In this section we compare 7 crystals that contain vanadium. With MS2 in VASP, we calculate their density of states near the Fermi level and maximum atomic spin moment, which the table lists. The calculations use crystal structures that we relax beforehand with PBE. Unlike the other columns, the mean atomic mass is not a calculated result but follows from the formula.

| crystal | structure | DOS within 0.2 eV of the Fermi level (states/eV per atom) | max. spin moment of an atom (μB) | mean atomic mass (u) |
|---|---|---|---|---|
| NbV2Zn | Ama2 | 0.965 | 1.0 | 65.04 |
| VHI | P6_3/mmc | 0.683 | 2.6 | 59.62 |
| V3Ge2Sn2C3 | P3m1 | 0.560 | 1.9 | 57.15 |
| VSiSnC | P3m1 | 0.330 | 2.5 | 52.44 |
| VSe | NiAs type | 0.311 | 2.4 | 64.96 |
| Hf3V2N5 | Immm | 0.302 | 1.9 | 70.74 |
| VGeO4 | Cmmm | 0.218 | 1.0 | 31.26 |

Sorting the crystals by maximum atomic spin moment does not bring the density of states near the Fermi level into any clear order.